## Results for point defects in crystals that contain tantalum: distance to the site's neighbours and maximum gap near the Fermi level

We calculate the distance to the site's neighbours and maximum gap near the Fermi level of 11 point defects in crystals that contain tantalum with PBE, using VASP, and collect the values in the table below.

| crystal | crystal structure | defect | mean distance to neighbours (Å) | max. gap near the Fermi level (eV) |
|---|---|---|---|---|
| K2TaNbO6 | Fm-3m | Mo-doped, cell of 40 atoms | 1.9737 | 1.236 |
| TaNbN2 | Imm2 | Zr-doped, cell of 36 atoms | 2.2798 | 0.433 |
| TaNbO5 | Pm | P-doped, cell of 28 atoms | 2.5605 | 0.707 |
| Ta3NbO10 | Pm | 5% N | 1.9498 | 1.094 |
| Na2TaNbO6 | R3 | Zn-doped, cell of 30 atoms | 2.3795 | 2.561 |
| NaTa2AgS6 | C2/m | Hf-doped, cell of 30 atoms | 2.6324 | 0.208 |
| Ta3VO10 | Pm | 10% Cl | 2.4455 | 0.748 |
| TaAlO4 | I4_1md | Sn-doped, cell of 36 atoms | 2.0932 | 2.382 |
| Li2TaNbO6 | R3 | Ti-doped, cell of 40 atoms | 1.9938 | 3.349 |
| LaLuTa2O8 | C2 | Nb-doped, cell of 24 atoms | 1.9011 | 3.684 |
| LiTaO3 | R3c | Nb-doped, cell of 40 atoms | 2.0107 | 3.615 |

Crystals with a larger distance to the site's neighbours mostly have a smaller maximum gap near the Fermi level. The tendency does not hold between Zn-doped Na2TaNbO6 and Ta3NbO10 with 5% N: the distance to the site's neighbours is 2.3795 Å for Zn-doped Na2TaNbO6 and 1.9498 Å for Ta3NbO10 with 5% N, but the maximum gap near the Fermi level is 2.561 eV for Zn-doped Na2TaNbO6 and 1.094 eV for Ta3NbO10 with 5% N, so Zn-doped Na2TaNbO6 has the larger maximum gap near the Fermi level.

Another exception involves Ta3VO10 with 10% Cl and Zr-doped TaNbN2. The distance to the site's neighbours of Ta3VO10 with 10% Cl is larger than that of Zr-doped TaNbN2, at 2.4455 Å versus 2.2798 Å, but its maximum gap near the Fermi level of 0.748 eV is larger than the 0.433 eV of Zr-doped TaNbN2. For Mo-doped K2TaNbO6 and Ti-doped Li2TaNbO6, the maximum gap near the Fermi level differs clearly (1.236 eV and 3.349 eV), although the distance to the site's neighbours is nearly the same (1.9737 Å and 1.9938 Å).